### Computed values of surface energy, work function and mean nearest-neighbour distance for films with (100) faces

This table contains 12 films with (100) faces together with their surface energy, work function and mean nearest-neighbour distance. None of the values were taken from elsewhere, since I calculated all of them with LDA in GPAW.

```
crystal         crystal structure    film  surface energy (J/m²)  work function (eV)  mean nearest-neighbour distance (Å)
W3Si4Ge2(100)                C2/m   5.9 Å                  2.570                5.12                                 2.44
NiGe(100)                    Pnma   7.9 Å                  2.195                4.88                                 2.32
MoSiGe(100)                Pmn2_1   6.7 Å                  2.343                4.85                                 2.49
ZrSiS(100)                 P4/nmm   8.8 Å                  1.964                4.69                                 2.53
Ta2NbAl9(100)                C2/m   6.8 Å                  1.940                4.62                                 2.64
TiBrCl(100)                P4/nmm   8.8 Å                  0.298                4.52                                 2.48
Al4CuPt(100)                 I422   9.1 Å                  1.567                4.30                                 2.47
ZrTiSi3Ge(100)                 C2   8.6 Å                  1.800                4.30                                 2.52
LaGa3Pd(100)                I-4m2   8.5 Å                  1.287                3.93                                 2.59
Nb2W2Mo(100)                 C2/m  19.4 Å                  3.118                3.89                                 2.64
Rb2PdTe2(100)                Immm   4.0 Å                  0.554                3.72                                 2.81
Hf2Ta3(100)                  C2/m   6.9 Å                  2.119                3.54                                 2.72
```

Crystals with a larger mean nearest-neighbour distance mostly have a smaller work function, though this is a tendency and not a strict rule. I noticed at least one case that does not fit. With 2.53 Å, the mean nearest-neighbour distance of ZrSiS(100) is larger than the 2.47 Å of Al4CuPt(100), but the work function of ZrSiS(100) is larger, at 4.69 eV against 4.30 eV. The mean work function is 4.79 eV among the 4 crystals that contain germanium and 4.15 eV among those that do not. I found the largest work function for W3Si4Ge2(100), at 5.12 eV, while the smallest belongs to Hf2Ta3(100), at 3.54 eV.